**Calculated minimum direct gap and effective hole mass of sheets that contain selenium**

Below are 7 sheets that contain selenium with their minimum direct gap and effective hole mass, each calculated with PBE+D3 using CP2K. Before these calculations, all structures had been relaxed with PBE+D3(BJ).

```
crystal                form  minimum direct gap (eV)  hole mass (mₑ)
GaIn3Se4           2 layers                    1.124           2.099
Ga3InSe4           2 layers                    1.298           1.839
GaSe           single layer                    2.109           2.989
In6Se5S            2 layers                    1.117           2.212
In2SeS         single layer                    1.832           3.958
Sb2Se3             2 layers                    0.873           0.717
Bi2Sb2Te2Se3S      2 layers                    0.633           0.822
```

There is a tendency for the effective hole mass and the minimum direct gap to rise together, so a larger effective hole mass usually comes with a larger minimum direct gap. Compare In6Se5S and Ga3InSe4. The effective hole mass is larger for In6Se5S (2.212 mₑ against 1.839 mₑ), but the minimum direct gap of In6Se5S is smaller (1.117 eV against 1.298 eV), contrary to the trend.